## Table of minimum direct gap, density and volume per atom for crystals that contain carbon

The values below are calculated, not measured. They give the minimum direct gap, density and volume per atom of 9 crystals that contain carbon, from HSE06+D3(BJ) runs in the unnamed plane-wave code. Unlike the other columns, the mean atomic mass follows directly from the formula.

| crystal | structure | mean atomic mass (u) | minimum direct gap (eV) | density (g/cm³) | volume per atom (Å³) |
|---|---|---|---|---|---|
| H5C7 | P2_1 | 7.4 | 3.67 | 1.3 | 9.5 |
| H10C15O2 | P-1 | 8.2 | 2.53 | 1.5 | 9.4 |
| H5C5N3O | P-1 | 8.8 | 3.93 | 1.5 | 9.6 |
| H3C8N2O2 | P2_1 | 10.6 | 2.16 | 1.6 | 10.9 |
| H5C9SClO | P-1 | 11.6 | 2.05 | 1.7 | 11.1 |
| As2H2C9S2Cl2 | P-1 | 23.2 | 1.61 | 2.5 | 15.6 |
| ZnH10C10Br4N2 | P2_1/c | 20.1 | 2.86 | 2.5 | 13.5 |
| CdH6C2 | P2_1/c | 15.8 | 5.02 | 2.5 | 10.4 |
| As2TeH4C | P2_1/c | 36.7 | 1.87 | 3.4 | 18.1 |

- CdH6C2 has the largest minimum direct gap in the table, 5.02 eV. As2H2C9S2Cl2 has the smallest, 1.61 eV.
- The table shows a trend. When the volume per atom is larger, the minimum direct gap is mostly smaller.
- Compare CdH6C2 and H10C15O2: volume per atom 10.4 Å³ and 9.4 Å³, minimum direct gap 5.02 eV and 2.53 eV. Here the crystal with the larger volume per atom has the larger minimum direct gap, against the trend.
- Compare ZnH10C10Br4N2 with H3C8N2O2 as well. Their volumes per atom are 13.5 Å³ and 10.9 Å³, so the volume per atom of ZnH10C10Br4N2 is larger. Their minimum direct gaps are 2.86 eV and 2.16 eV. The minimum direct gap of ZnH10C10Br4N2 is thus larger, which again goes against the trend.